## Crystals that contain oxygen: densities

The numbers below are calculated, not measured. They give densities for 17 crystals that contain oxygen, from r2SCAN+rVV10 runs in VASP. The mean atomic mass isn't a calculated result. It follows from the formula.

| crystal | structure | density (g/cm³) | mean atomic mass (u) |
|---|---|---|---|
| LaTlO2 | P4/nmm | 8.1 | 93.8 |
| EuO2 | fluorite | 7.7 | 61.3 |
| SnO2 | fluorite | 7.7 | 50.2 |
| SnO | CsCl type | 7.6 | 67.4 |
| CuO | WC type | 7.2 | 39.8 |
| SnO2 | rutile | 6.9 | 50.2 |
| CdO2 | P-6m2 | 5.8 | 48.1 |
| SnO | zinc blende | 5.7 | 67.4 |
| TiO | NiAs type | 5.5 | 31.9 |
| SiO2 | rutile | 4.3 | 20.0 |
| Sr2SO | P4/mmm | 4.1 | 55.8 |
| TiO2 | CdI2 type | 3.9 | 26.6 |
| CaO | CsCl type | 3.8 | 28.0 |
| AlO | CsCl type | 3.5 | 21.5 |
| Al2O3 | P-3m1 | 3.0 | 20.4 |
| SiO2 | R32 | 2.1 | 20.0 |
| Li2O | antifluorite | 2.1 | 10.0 |

Density and mean atomic mass tend to go together. Where the density is higher, the mean atomic mass is usually higher too. The trend breaks for SnO2 (fluorite) and SnO (zinc blende). Their densities are 7.7 g/cm³ and 5.7 g/cm³, their mean atomic masses 50.2 u and 67.4 u. So SnO2 (fluorite) has the higher density but a lower mean atomic mass. SnO (zinc blende) is less dense than SnO2 (fluorite) even though its atoms are heavier. The reason is that they take up more room: 19.6 Å³ per atom against 10.8 Å³. The mean density is 7.0 g/cm³ for the 4 crystals that contain tin. For all others it is 4.7 g/cm³.